Point defects in crystals that contain hafnium: distance to the site's neighbours and change in volume per atom

This table lists distance to the site's neighbours and change in volume per atom for 16 point defects in crystals that contain hafnium, all calculated with PET-OMat-S+D3(BJ) in UPET.

```
crystal,crystal structure,defect,mean distance to neighbours (Å),change in volume (%)
HfCl4,P2/c,"S-doped, cell of 30 atoms",2.4483,1.371
HfSe2,CdI2 type,"Lu-doped, cell of 27 atoms",2.7548,1.067
Ba2HfTiO6,Amm2,8.33% N,2.0782,0.786
HfS2,CdI2 type,"Cl-doped, cell of 27 atoms",2.6661,-0.364
ZrHfGe2O8,I-4,"Sb-doped, cell of 24 atoms",1.9964,3.363
Hf3Se2S4,P-3m1,6.25% As,2.6716,0.257
ZrHfSe4,P-3m1,"Cl-doped, cell of 36 atoms",2.6823,-0.537
HfSn3Se6S2,P3m1,"I-doped, cell of 36 atoms",3.0010,1.060
Hf3TiO8,I-42m,"La-doped, cell of 24 atoms",2.3617,6.027
ZrHfS4,P-3m1,"Sb-doped, cell of 24 atoms",2.9150,1.080
Zr2HfSe6,P-31m,"Sn-doped, cell of 27 atoms",2.7375,0.918
Hf2Se3S,Pm,"Sb-doped, cell of 24 atoms",2.9028,0.298
ZrHfSe2S2,P-3m1,"As-doped, cell of 24 atoms",2.6940,-0.244
HfWO5,Cc,"Nb-doped, cell of 28 atoms",2.0257,0.543
ZrHf2SnS8,P2/m,"Ta-doped, cell of 24 atoms",2.4828,-2.316
ZrHf3Se2S6,Cm,"Br-doped, cell of 24 atoms",2.7690,-0.035
```

Between distance to the site's neighbours and change in volume per atom there's no clear relation in this table. Take the 4 crystals that contain oxygen: mean distance to the site's neighbours 2.1155 Å. The others: mean distance to the site's neighbours 2.7271 Å. Of all the crystals listed, I-doped HfSn3Se6S2 comes out with the largest distance to the site's neighbours, 3.0010 Å, while Sb-doped ZrHfGe2O8 has the smallest, 1.9964 Å.